Formation energy and net spin moment per atom across crystals that contain tin

The table below lists the formation energy and net spin moment per atom of 7 crystals that contain tin, calculated with PBE in GPAW.

| crystal | structure | formation energy (eV/atom) | net moment per atom (μB) |
|---|---|---|---|
| MnSnO3 | R-3 | -1.4799 | 0.0 |
| LaRu3Sn2 | P6/mmm | -0.1512 | 0.2 |
| GaCo2Sn | P4/mmm | -0.0185 | 0.3 |
| Mn2CoCuGeSn | P3m1 | 0.0362 | 1.1 |
| CdFe3Sn | R3m | 0.1460 | 1.3 |
| Mn3Au3Sn2 | Amm2 | 0.1156 | 1.4 |
| ZnFe6Sn | P2/m | 0.1898 | 1.8 |

- The net spin moment per atom ranges from 0.0 μB for MnSnO3 up to 1.8 μB for ZnFe6Sn.
- On the whole, crystals with a higher formation energy also tend to have a larger net spin moment per atom, although the trend is not without exceptions.
- Looking closely, CdFe3Sn and Mn3Au3Sn2 do not fit the pattern. The formation energy is 0.1460 eV/atom for CdFe3Sn and 0.1156 eV/atom for Mn3Au3Sn2, while the net spin moment per atom is 1.3 μB for CdFe3Sn and 1.4 μB for Mn3Au3Sn2, so the net spin moment per atom of CdFe3Sn is smaller.